The table lists the band gap on the k-point mesh, maximum atomic spin moment and formation energy of 8 crystals that contain oxygen, calculated with PBE+U in VASP 6.6.1. A gap below 0.1 eV counts as zero.

```
crystal,gap on the k-point mesh (eV),max. spin moment of an atom (μB),formation energy (eV/atom)
Ca2MnGe2O7 (P-42_1m),2.3,4.6,-2.585
K2Fe2O3 (I2_13),2.0,3.6,-1.521
Sr3Co2O5 (Immm),1.7,2.5,-2.325
BaYV2O6 (P-1),1.1,1.8,-3.050
V4Ni2O9F3 (Amm2),1.5,1.8,-2.290
Sr2CdNi3O6 (Fmmm),1.5,1.7,-1.674
BaV2O4 (Pca2_1),1.4,1.7,-2.549
V6PbO15 (Cm),0.3,1.0,-2.288
```

Values of the maximum atomic spin moment lie between 1.0 μB, for V6PbO15, and 4.6 μB, for Ca2MnGe2O7. Where the maximum atomic spin moment is larger, the band gap on the k-point mesh is usually larger too. Compared with Sr2CdNi3O6, BaYV2O6 has a larger maximum atomic spin moment (1.8 μB against 1.7 μB) but a smaller band gap on the k-point mesh (1.1 eV against 1.5 eV), contrary to the trend. Separating the 4 crystals that contain vanadium from the rest gives a mean maximum atomic spin moment of 1.6 μB for this group and 3.1 μB for the remainder.